# Point defects in crystals that contain silicon: distance to the site's neighbours and change in volume per atom

Listed here are 8 point defects in crystals that contain silicon with their distance to the site's neighbours and change in volume per atom, all calculated at the CHGNet 0.3.0 level using the chgnet package.

<table>
<tr><th>crystal</th><th>crystal structure</th><th>defect</th><th>mean distance to neighbours (Å)</th><th>change in volume (%)</th></tr>
<tr><td>HfNi2Si2</td><td>I4/mmm</td><td>W-doped, cell of 45 atoms</td><td>2.95</td><td>-0.9</td></tr>
<tr><td>Si4Ge</td><td>Cm</td><td>16.7% Ga</td><td>2.46</td><td>0.1</td></tr>
<tr><td>Si9Sn</td><td>I-4m2</td><td>Ga-doped, cell of 50 atoms</td><td>2.45</td><td>-1.1</td></tr>
<tr><td>Si11Sn</td><td>P-4m2</td><td>Ga-doped, cell of 48 atoms</td><td>2.44</td><td>-1.1</td></tr>
<tr><td>SiGeN2O</td><td>P2_1</td><td>8.33% S</td><td>2.25</td><td>1.6</td></tr>
<tr><td>SiC</td><td>P6_3mc</td><td>P-doped, cell of 48 atoms</td><td>2.16</td><td>2.3</td></tr>
<tr><td>WSiC2</td><td>R3m</td><td>Sb-doped, cell of 28 atoms</td><td>2.11</td><td>3.1</td></tr>
<tr><td>Si3Ge3N8</td><td>Pm</td><td>12.5% C</td><td>1.81</td><td>1.6</td></tr>
</table>

The largest distance to the site's neighbours belongs to W-doped HfNi2Si2 (2.95 Å), the smallest distance to the site's neighbours to Si3Ge3N8 with 12.5% C (1.81 Å). On the whole, the change in volume per atom is smaller where the distance to the site's neighbours is larger. Compare Si4Ge with 16.7% Ga and Ga-doped Si11Sn: 2.46 Å against 2.44 Å for the distance to the site's neighbours, but 0.1 % against -1.1 % for the change in volume per atom, so the change in volume per atom of Si4Ge with 16.7% Ga is larger despite its larger distance to the site's neighbours.